# Calculated band gap, volume per atom, formation energy and density of crystals that contain oxygen

In the table, calculated values of the band gap, volume per atom, formation energy and density are given for 15 crystals that contain oxygen. The calculations were performed with the unnamed code at the PBEsol level.

| crystal | structure | band gap (eV) | volume per atom (Å³) | formation energy (eV/atom) | density (g/cm³) |
|---|---|---|---|---|---|
| ScAlO3 | R3c | 4.75 | 9.74 | -3.323 | 4.09 |
| LaLuAl2O6 | P4/mmm | 3.19 | 10.24 | -3.277 | 7.52 |
| HfSiO4 | Pmn2_1 | 2.88 | 10.12 | -2.987 | 7.40 |
| BaHfAl2O6 | P4/mmm | 2.08 | 10.35 | -2.951 | 7.47 |
| HfVO4 | P2_1 | 0.00 | 10.14 | -2.888 | 8.01 |
| TiSi3O8 | P-3m1 | 3.23 | 18.56 | -2.850 | 1.94 |
| SiO2 | Pbcn | 5.63 | 7.71 | -2.732 | 4.31 |
| RbLiTaNbO6 | R3m | 2.59 | 12.82 | -2.589 | 5.99 |
| Na3LiNb4O12 | C2 | 3.76 | 13.47 | -2.531 | 3.94 |
| Ba2SrCaO8 | Immm | 2.49 | 14.56 | -1.914 | 5.04 |
| ScGaCu2O4 | P-3m1 | 1.05 | 11.73 | -1.870 | 5.41 |
| MgH2SO5 | C2/c | 5.65 | 9.93 | -1.768 | 2.57 |
| CsNaOs4O12 | I-4m2 | 0.00 | 14.26 | -1.239 | 7.17 |
| NaBiO3 | R3c | 0.56 | 13.30 | -1.154 | 6.99 |
| NiPdO2 | R-3m | 0.00 | 10.43 | -0.720 | 7.84 |

- The density ranges from 1.94 g/cm³ for TiSi3O8 to 8.01 g/cm³ for HfVO4.
- Crystals with a larger band gap tend to have a lower density.
- A departure from this tendency is seen for LaLuAl2O6 and ScGaCu2O4. Although the band gap of LaLuAl2O6 (3.19 eV) is larger than that of ScGaCu2O4 (1.05 eV), its density is higher, at 7.52 g/cm³ against 5.41 g/cm³.
- For LaLuAl2O6 and TiSi3O8, the band gap is nearly identical (3.19 eV and 3.23 eV), but the density differs markedly (7.52 g/cm³ and 1.94 g/cm³).

Calculations of this kind do not establish that every crystal listed can be made. Some of them exist only on paper.